## Calculated defect formation energy, gap between filled and empty levels and maximum shift of a host atom for point defects in crystals that contain carbon

The 6 point defects in crystals that contain carbon in the following table were each treated with PBE in GPAW 26.7.0, and the table shows the calculated defect formation energy, gap between filled and empty levels and maximum shift of a host atom.

<table>
<tr><th>crystal</th><th>crystal structure</th><th>defect</th><th>defect formation energy (eV)</th><th>gap between filled and empty levels (eV)</th><th>max. shift of a host atom (Å)</th></tr>
<tr><td>Si4GeC5</td><td>I-4m2</td><td>Si-on-Ge antisite, cell of 50 atoms</td><td>-1.34</td><td>1.414</td><td>0.075</td></tr>
<tr><td>Si4Ge3C</td><td>Pm</td><td>C vacancy (site 2 of 2), cell of 31 atoms</td><td>0.24</td><td>0.000</td><td>0.386</td></tr>
<tr><td>SnC</td><td>P6_3mc</td><td>C vacancy (site 2 of 2), cell of 31 atoms</td><td>0.35</td><td>0.000</td><td>0.104</td></tr>
<tr><td>Ga4C3</td><td>R-3m</td><td>C vacancy (6-fold site), cell of 27 atoms</td><td>1.41</td><td>0.000</td><td>0.064</td></tr>
<tr><td>SiC</td><td>wurtzite</td><td>C vacancy, cell of 35 atoms</td><td>4.17</td><td>0.000</td><td>0.054</td></tr>
<tr><td>Al4C3</td><td>C2/m</td><td>Al vacancy (site 2 of 2), +1.2% biaxial strain in the (11-20) plane, cell of 27 atoms</td><td>4.47</td><td>0.000</td><td>0.287</td></tr>
</table>

The defect formation energy ranges from -1.34 eV for the Si-on-Ge antisite in Si4GeC5 to 4.47 eV for the Al vacancy in Al4C3. If the crystals are compared in pairs, the one with the higher defect formation energy usually has the smaller gap between filled and empty levels.

Only neutral defects are included, and the energies assume that atoms are exchanged with the pure elements.